For 12 crystals that contain silver, the table shows the mean nearest-neighbour distance, Debye temperature and shear modulus. These were obtained from PBEsol calculations in the unnamed code.

```
crystal        structure  mean nearest-neighbour distance (Å)  elastic Debye temperature (K)  shear modulus (GPa)
AlCu2Ag            P-3m1                                 2.58                          331.9                 44.7
CuAgHgSnSe4          I-4                                 2.47                          183.0                 16.9
CdAg2GeSe4         I-42m                                 2.48                          182.5                 14.9
SrCuAgGe2          I-4m2                                 2.68                          293.6                 39.1
AgSn3              P-6m2                                 3.04                          125.4                  9.2
ZnAg2GeSe2S2        Fmm2                                 2.36                          226.4                 19.3
Al3Ag             I4/mmm                                 2.85                          306.9                 25.8
ZnAg2GeTe2Se2         P1                                 2.52                          191.2                 17.4
Al2GaAg3O6          C2/m                                 1.97                          443.6                 59.0
GaCd2AgSe4         I-42m                                 2.50                          194.8                 17.0
LiCdAgSiS4           I-4                                 2.27                          270.8                 19.0
MgAg2SnSe4         I-42m                                 2.58                          175.4                 12.7
```

For these crystals, the Debye temperature and the mean nearest-neighbour distance appear unrelated. The mean nearest-neighbour distance ranges from 1.97 Å for Al2GaAg3O6 to 3.04 Å for AgSn3.